## Calculated substitution energy and density of states near the Fermi level of point defects in crystals that contain nitrogen

Here are 8 point defects in crystals that contain nitrogen with their substitution energy and density of states near the Fermi level. Every value was computed with PBE, and the runs were done in VASP 6.6.1.

```
crystal    crystal structure                      defect  substitution energy (eV)  DOS within 0.4 eV of the Fermi level (states/eV per atom)
GaInSbN                  R3m  Si-doped, cell of 28 atoms                    -0.108                                                      0.232
Zr4HfC2N3                 Cm   B-doped, cell of 30 atoms                     0.932                                                      0.253
ZrN                NiAs type   C-doped, cell of 36 atoms                     1.821                                                      0.277
HfTiN2                  P3m1  Zr-doped, cell of 48 atoms                     0.042                                                      0.368
MoN                   P6_3mc  Cl-doped, cell of 32 atoms                     3.689                                                      0.433
Zr2Hf2N3                 R3m  Nb-doped, cell of 28 atoms                     1.494                                                      0.474
CrN                   I4/mmm   S-doped, cell of 32 atoms                     2.074                                                      0.483
Zr6CN3                    R3  Cl-doped, cell of 40 atoms                     2.359                                                      0.510
```

At the top of the range, the density of states near the Fermi level of Cl-doped Zr6CN3 is highest, at 0.510 states/eV per atom. At the bottom sits Si-doped GaInSbN, with 0.232 states/eV per atom. There is a general tendency for a higher substitution energy to come with a higher density of states near the Fermi level, with some exceptions. Not every crystal fits, though. S-doped CrN has a density of states near the Fermi level of 0.483 states/eV per atom against 0.433 states/eV per atom for Cl-doped MoN, but its substitution energy, at 2.074 eV, is lower than the 3.689 eV of Cl-doped MoN.